Table of lattice parameter a and density for crystals of the ReO3 type

The following table covers 10 crystals of the ReO3 type. The lattice parameter a and density given there were calculated in UPET 0.3.1 with PET-OMat-S. The mean atomic mass follows from the formula alone and was not calculated.

```
crystal	a (Å)	density (g/cm³)	mean atomic mass (u)
ScF3	4.069	2.51	25.49
TiF3	3.952	2.82	26.22
AlF3	3.639	2.89	20.99
YF3	4.374	2.90	36.48
FeF3	3.905	3.15	28.21
LaF3	4.685	3.16	48.98
InH3	3.849	3.43	29.46
InF3	4.193	3.87	42.95
Cu3As	4.555	4.67	66.39
LuF3	4.249	5.02	57.99
```

The lattice parameter a is largest for LaF3 and smallest for AlF3, at 4.685 Å and 3.639 Å. The lattice parameter a and the mean atomic mass tend to rise together: crystals with a larger lattice parameter a mostly show a higher mean atomic mass. For ScF3 and InH3 the tendency is reversed. The lattice parameter a is 4.069 Å for ScF3 and 3.849 Å for InH3, while the mean atomic mass is 25.49 u and 29.46 u, so that the mean atomic mass of ScF3 is lower despite its larger lattice parameter a. The lattice parameter a increases steadily down the group in the series ScF3 4.069 Å, YF3 4.374 Å, LaF3 4.685 Å.